Notes on crystals of space group P-3m1 that contain silicon: density of states near the Fermi level, band gap, formation energy and lattice parameter a

Each row is one of 7 crystals of space group P-3m1 that contain silicon. The columns hold the density of states near the Fermi level, band gap, formation energy and lattice parameter a. We calculated them in VASP with rev-vdW-DF2.

```
crystal   DOS within 0.2 eV of the Fermi level (states/eV per atom)  band gap (eV)  formation energy (eV/atom)  a (Å)
Co2PtSi6                                                      0.258           0.00                      -0.443  3.809
Co2NiSi6                                                      0.236           0.00                      -0.449  3.798
Co2RuSi6                                                      0.369           0.00                      -0.385  3.795
Co2PdSi6                                                      0.257           0.00                      -0.375  3.793
NbSiC2                                                        0.195           0.00                       0.135  3.492
SiPbC2                                                        0.445           0.00                       1.046  3.351
SiGeC                                                         0.187           0.00                       0.127  3.065
```

In most cases a larger lattice parameter a goes with a lower formation energy. Take Co2PtSi6 and Co2NiSi6. The lattice parameter a of Co2PtSi6 is larger, 3.809 Å against 3.798 Å. But its formation energy is higher, -0.443 eV/atom against -0.449 eV/atom. Among the crystals that contain carbon, 3 in all, the mean lattice parameter a is 3.303 Å. Among the others it is 3.799 Å. In the series Co2NiSi6 3.798 Å, Co2PdSi6 3.793 Å, Co2PtSi6 3.809 Å, one element moves down its group. The lattice parameter a goes up at some steps and down at others. Co2PtSi6 has the largest lattice parameter a in the table, at 3.809 Å. SiGeC has the smallest lattice parameter a, at 3.065 Å.